**Calculated formation energy, volume per atom and density of crystals of four elements**

Below are 7 crystals of four elements. The formation energy, volume per atom and density in the table come from rev-vdW-DF2 calculations run in VASP 6.6.1. Keep in mind that these calculations say nothing about whether each crystal can be made. Some of them exist only on paper.

| crystal | structure | formation energy (eV/atom) | volume per atom (Å³) | density (g/cm³) |
|---|---|---|---|---|
| GeBi2Sb2Se7 | P3m1 | -0.315 | 27.07 | 6.6 |
| InSnSbTe4 | R3m | -0.220 | 31.82 | 6.5 |
| NbReMo2S8 | Pmm2 | -0.945 | 17.79 | 5.7 |
| V2WMoTe8 | P3m1 | -0.225 | 25.24 | 7.7 |
| NbCrAs2Cl2 | P-6m2 | -0.488 | 18.88 | 5.4 |
| AuPb2SbTe5 | P3m1 | -0.152 | 31.01 | 8.2 |
| Ga4Ag4Se7S | Pm | -0.306 | 24.26 | 5.5 |

There is a tendency for the formation energy to be higher where the volume per atom is larger. GeBi2Sb2Se7 and V2WMoTe8 go against this: the volume per atom of GeBi2Sb2Se7 is larger (27.07 Å³ against 25.24 Å³), yet its formation energy is lower (-0.315 eV/atom against -0.225 eV/atom). The mean formation energy is -0.199 eV/atom among the 3 crystals that contain tellurium and -0.513 eV/atom among the others.